### Poisson's ratio and elastic constant C44 of crystals that contain molybdenum

Using MACE-MPA-0 in MACE 0.3.16, Poisson's ratio and elastic constant C44 were calculated for 6 crystals that contain molybdenum, and the table gives the results.

```
crystal	structure	Poisson's ratio	C44 (GPa)
Ti4W3MoC4N4	P3m1	0.384	22
Ag4Mo	I4/m	0.340	54
AlCu2Mo	F-43m	0.412	81
Ta2CoMo	Heusler	0.334	89
VMoSe2	P-3m1	0.270	132
W3Mo5N8	P-6m2	0.290	206
```

On the whole, the crystals with a higher Poisson's ratio are those with a lower elastic constant C44, with some exceptions. Compare AlCu2Mo with Ti4W3MoC4N4: AlCu2Mo has the higher Poisson's ratio, 0.412 against 0.384, and still its elastic constant C44 (81 GPa) is higher than that of Ti4W3MoC4N4 (22 GPa).